This table gives calculated values of the distance to the site's neighbours and density of states near the Fermi level for 12 point defects in crystals that contain platinum. The calculations used r2SCAN+D3(BJ) as implemented in VASP 6.6.1.

\begin{tabular}{lrrrr}
\hline
crystal & crystal structure & defect & mean distance to neighbours (Å) & DOS within 0.4 eV of the Fermi level (states/eV per atom) \\
\hline
Pt2SnSe6 & P-3m1 & 4.17\% Sb & 2.861 & 0.190 \\
TiPtTe2Se2 & P-3m1 & Rh-doped, cell of 24 atoms & 2.621 & 0.515 \\
Pt3Se5S & R3 & 5\% Bi & 2.718 & 0.173 \\
PtSeS & P3m1 & 16.7\% Sb & 2.618 & 0.180 \\
Pt2TeSe3 & P3m1 & 3.7\% I & 2.725 & 0.325 \\
PtPBr & P3m1 & C-doped, cell of 27 atoms & 2.026 & 0.185 \\
TiPt3Se7S & Pm & 14.3\% Br & 2.749 & 0.313 \\
PtSnSe3S & P3m1 & Br-doped, cell of 24 atoms & 2.879 & 0.154 \\
PtTe2 & CdI2 type & As-doped, cell of 27 atoms & 2.572 & 0.311 \\
Pt3TeSe4S & Cm & I-doped, cell of 27 atoms & 2.776 & 0.277 \\
PtSe2 & CdI2 type & 16.7\% Mg & 2.647 & 0.292 \\
HfPtTeSe3 & Pm & 16.7\% I & 2.847 & 0.400 \\
\hline
\end{tabular}

Among these crystals, the density of states near the Fermi level is highest for Rh-doped TiPtTe2Se2 and lowest for Br-doped PtSnSe3S, at 0.515 states/eV per atom and 0.154 states/eV per atom respectively. There is no obvious connection here between the density of states near the Fermi level and the distance to the site's neighbours. A mean density of states near the Fermi level of 0.366 states/eV per atom is found for the 5 crystals that contain tellurium, against 0.212 states/eV per atom for all other entries.